The table lists mean nearest-neighbour distance and formation energy for 17 crystals that contain germanium. I calculated every value with r2SCAN, running VASP.

\begin{tabular}{lrr}
\hline
crystal & mean nearest-neighbour distance (Å) & formation energy (eV/atom) \\
\hline
Ac3Ge (P6\_3/mmc) & 3.438 & -0.20 \\
SiGeSn2Te8 (Pmmm) & 2.813 & 0.19 \\
GeSn3Pb4 (P2) & 2.806 & 0.14 \\
Ge2SnPb (Cm) & 2.679 & 0.16 \\
MgCu2Ge (Heusler) & 2.629 & 0.00 \\
ZrTiSiGe (Pm) & 2.583 & -0.81 \\
Mo3Si4Ge2 (C2) & 2.570 & -0.28 \\
Si2Ge2SnPb (Cm) & 2.481 & 0.17 \\
Si5Ge6Pb (P3m1) & 2.430 & 0.13 \\
SiGe3 (Cmcm) & 2.402 & 0.01 \\
NiPt3Si3Ge (Pm) & 2.377 & -0.58 \\
Ge5Sn2C (P3m1) & 2.355 & 0.33 \\
Al2Co4SiGe3 (Cm) & 2.338 & -0.27 \\
Ge11C (P3m1) & 2.338 & 0.23 \\
HfGeN2 (P4/mmm) & 2.266 & -0.62 \\
Si2Ge3Sn2C (Pmm2) & 2.249 & 0.26 \\
Ge3Sn3N8 (C2) & 1.888 & 0.05 \\
\hline
\end{tabular}

I can't see any clear relation between the mean nearest-neighbour distance and the formation energy in this table. Averaged over the 7 crystals that contain tin, the formation energy comes to 0.19 eV/atom. For the rest it is −0.24 eV/atom. Ge5Sn2C has the highest formation energy in the table, at 0.33 eV/atom, and ZrTiSiGe the lowest, at −0.81 eV/atom.